### Films with (001) faces: density of states near the Fermi level, work function and mean nearest-neighbour distance

For 17 films with (001) faces, the density of states near the Fermi level, work function and mean nearest-neighbour distance were calculated at the PBE level using the unnamed code. The results are collected in the following table.

\begin{tabular}{lrrrrr}
\hline
crystal & crystal structure & film & DOS within 0.2 eV of the Fermi level (states/eV per atom) & work function (eV) & mean nearest-neighbour distance (Å) \\
\hline
AlCo(001) & P2\_13 & 11.5 Å & 1.1 & 4.51 & 2.3844 \\
Ti2N(001) & rutile & 6.1 Å & 1.1 & 3.15 & 1.9814 \\
HfNi4As2(001) & P4\_2/mnm & 3.8 Å & 1.0 & 4.57 & 2.3969 \\
IrRu2(001) & C2/m & 18.7 Å & 1.0 & 5.05 & 2.6304 \\
HfNbO4(001) & I4\_1/a & 7.8 Å & 0.9 & 3.63 & 1.9673 \\
W(001) & bcc & 15.9 Å & 0.8 & 4.12 & 2.7123 \\
Ni3Sn2(001) & Pnma & 8.2 Å & 0.8 & 4.63 & 2.5318 \\
Mn2SiGe(001) & P2\_1 & 9.2 Å & 0.7 & 4.25 & 2.3505 \\
SrAg2Hg(001) & Cmcm & 7.5 Å & 0.6 & 3.61 & 2.9375 \\
Mo3Si2Ge4(001) & – & 12 Å, Si at the surface & 0.5 & 4.42 & 2.6078 \\
TiMo2Si6(001) & C222 & 13.0 Å & 0.5 & 4.30 & 2.5153 \\
VO2(001) & C2/m & 12.3 Å & 0.4 & 4.74 & 1.8101 \\
Ni2RuSi6(001) & Immm & 17.5 Å & 0.4 & 4.94 & 2.3589 \\
Co2PtSi6(001) & Immm & 17.3 Å & 0.4 & 4.86 & 2.3269 \\
NiSi(001) & P2\_13 & 9.0 Å & 0.3 & 4.72 & 2.3320 \\
Cu5Au(001) & P2/m & 12.8 Å & 0.3 & 4.76 & 2.5790 \\
Hf2TiCN2(001) & I4/mmm & 20.6 Å & 0.3 & 2.42 & 2.1999 \\
\hline
\end{tabular}

The mean nearest-neighbour distance is largest for SrAg2Hg(001) and smallest for VO2(001), at 2.9375 Å and 1.8101 Å respectively. Plotting the mean nearest-neighbour distance against the density of states near the Fermi level for these entries gives no recognizable trend.